The table lists linear thermal expansion coefficient at 300 K, bulk modulus and heat capacity at 300 K for 15 crystals of space group Pm-3m, calculated with PET-OMAD-S in UPET.

```
crystal   linear thermal expansion at 300 K (×10⁻⁶/K)  bulk modulus (GPa)  isobaric heat capacity at 300 K (J/(K·mol of atoms))
Ti3GaN4                                             5               312.6                                                 18.57
Ti3InN4                                             5               249.6                                                 19.45
Sc3ZrN4                                             6               206.7                                                 18.84
ScAl3N4                                             7               248.7                                                 17.90
Sc3TiN4                                             7               234.1                                                 18.55
Sc3HfN4                                             7               205.6                                                 18.85
Ni3IrSi8                                           10               161.2                                                 21.73
Y3PbC                                              11                78.8                                                 23.21
Sc4BiSb3                                           12                66.7                                                 24.22
Ca4Se3S                                            16                52.1                                                 24.21
CaMg3S4                                            16                75.1                                                 23.42
Sr3SnO                                             18                47.9                                                 24.41
Ba3SrTe4                                           18                32.4                                                 25.29
SrPb3Te4                                           21                35.1                                                 25.54
Li8TeS3                                            30                35.2                                                 22.26
```

Bulk modulus and heat capacity at 300 K tend to move in opposite directions: where bulk modulus is higher, heat capacity at 300 K is mostly lower. The tendency does not hold for Sc4BiSb3 and Li8TeS3. Although the bulk modulus of Sc4BiSb3 (66.7 GPa) is higher than that of Li8TeS3 (35.2 GPa), its heat capacity at 300 K (24.22 J/(K·mol of atoms)) is higher than that of Li8TeS3 (22.26 J/(K·mol of atoms)). Heat capacity at 300 K ranges from 17.90 J/(K·mol of atoms) for ScAl3N4 to 25.54 J/(K·mol of atoms) for SrPb3Te4.